The following values are calculated, not measured: shear modulus, mean nearest-neighbour distance and elastic constant C44 for 10 crystals of space group F-43m that contain tin, obtained with PET-OMat-S in UPET.

<table>
<tr><th>crystal</th><th>shear modulus (GPa)</th><th>mean nearest-neighbour distance (Å)</th><th>C44 (GPa)</th></tr>
<tr><td>MnFeCoSn</td><td>70.7</td><td>2.58</td><td>107.87</td></tr>
<tr><td>LiMgPtSn</td><td>34.8</td><td>2.81</td><td>65.89</td></tr>
<tr><td>Fe2CoSn</td><td>66.9</td><td>2.59</td><td>102.21</td></tr>
<tr><td>YMgAuSn</td><td>14.6</td><td>3.10</td><td>16.86</td></tr>
<tr><td>CsRbSnI6</td><td>4.0</td><td>3.20</td><td>5.47</td></tr>
<tr><td>CsRbSnBr6</td><td>3.8</td><td>2.94</td><td>4.60</td></tr>
<tr><td>Li2CuSn</td><td>32.4</td><td>2.73</td><td>53.99</td></tr>
<tr><td>CsRbSnCl6</td><td>4.7</td><td>2.76</td><td>5.47</td></tr>
<tr><td>GeSnO4</td><td>17.4</td><td>1.77</td><td>28.10</td></tr>
<tr><td>Hf5SnN8</td><td>85.6</td><td>2.13</td><td>110.02</td></tr>
</table>

The largest mean nearest-neighbour distance in the table belongs to CsRbSnI6 (3.20 Å), and the smallest to GeSnO4 (1.77 Å). As a rule, though not without exceptions, a larger mean nearest-neighbour distance goes together with a lower shear modulus in this table. One departure from the trend: Fe2CoSn has a larger mean nearest-neighbour distance than GeSnO4 (2.59 Å versus 1.77 Å), while its shear modulus is higher (66.9 GPa versus 17.4 GPa). For CsRbSnCl6 2.76 Å, CsRbSnBr6 2.94 Å, CsRbSnI6 3.20 Å, with one element exchanged down the periodic table, the mean nearest-neighbour distance increases monotonically.